### Minimum direct gaps of crystals that contain silicon

For 8 crystals that contain silicon we calculated the minimum direct gaps with PBEsol+D3(BJ), using VASP, and the results are collected in the following table. The crystal structures had been relaxed with r2SCAN before these calculations. Unlike the other columns, the mean atomic mass is not calculated here but taken from the formula.

<table>
<tr><th>crystal</th><th>structure</th><th>mean atomic mass (u)</th><th>minimum direct gap (eV)</th></tr>
<tr><td>Zn2SiGeAs4</td><td>I-4</td><td>66</td><td>0.6</td></tr>
<tr><td>BaSi2</td><td>Pnma</td><td>64</td><td>0.9</td></tr>
<tr><td>Zn2SiGeP4</td><td>I-4</td><td>44</td><td>1.3</td></tr>
<tr><td>SnSiO4</td><td>Cmmm</td><td>35</td><td>2.2</td></tr>
<tr><td>SiCN2</td><td>Pmn2_1</td><td>17</td><td>2.3</td></tr>
<tr><td>SiC</td><td>P6_3mc</td><td>20</td><td>3.2</td></tr>
<tr><td>SiBPN4</td><td>R3</td><td>18</td><td>4.6</td></tr>
<tr><td>Ca2SiO4</td><td>I4/mmm</td><td>25</td><td>5.0</td></tr>
</table>

Of the crystals in the table, Ca2SiO4 has the largest minimum direct gap, at 5.0 eV, and Zn2SiGeAs4 has the smallest minimum direct gap, at 0.6 eV. Crystals with a higher mean atomic mass mostly have a smaller minimum direct gap. Not every pair fits. Ca2SiO4 has a mean atomic mass of 25 u and SiCN2 one of 17 u, so the mean atomic mass of Ca2SiO4 is higher, but the minimum direct gap of Ca2SiO4 is larger: 5.0 eV, compared with 2.3 eV for SiCN2.